Listed here are 10 crystals of two elements together with their band gaps, which were computed with B3LYP using Quantum ESPRESSO 7.5. The calculations start from structures that had already been relaxed with r2SCAN. The mean atomic mass needs no calculation of the crystal and is obtained from the formula alone.

\begin{tabular}{lrr}
\hline
crystal & mean atomic mass (u) & band gap (eV) \\
\hline
LiF (rock salt) & 13.0 & 12.1 \\
LiF (CsCl type) & 13.0 & 10.6 \\
LiF (zinc blende) & 13.0 & 10.4 \\
LiF (wurtzite) & 13.0 & 10.4 \\
KF (rock salt) & 29.0 & 8.5 \\
CaCl2 (rutile) & 37.0 & 7.2 \\
MgO (rock salt) & 20.2 & 7.0 \\
HfO2 (Pca2\_1) & 70.2 & 6.5 \\
Mg2C (antifluorite) & 20.2 & 2.1 \\
Mg2Si (antifluorite) & 25.6 & 1.1 \\
\hline
\end{tabular}

Of all the crystals in the table, LiF (rock salt) shows the largest band gap (12.1 eV) and Mg2Si the smallest (1.1 eV). In general, a higher mean atomic mass goes along with a smaller band gap in this set. The tendency does not hold for every pair. CaCl2 has the higher mean atomic mass (37.0 u against 20.2 u for Mg2C), yet its band gap of 7.2 eV is larger than that of Mg2C, at 2.1 eV. KF and MgO likewise depart from the tendency, since KF has the higher mean atomic mass (29.0 u versus 20.2 u) while its band gap of 8.5 eV is larger than the 7.0 eV found for MgO. Taken separately, the 3 crystals that contain magnesium average 3.4 eV in band gap, and the rest average 9.4 eV.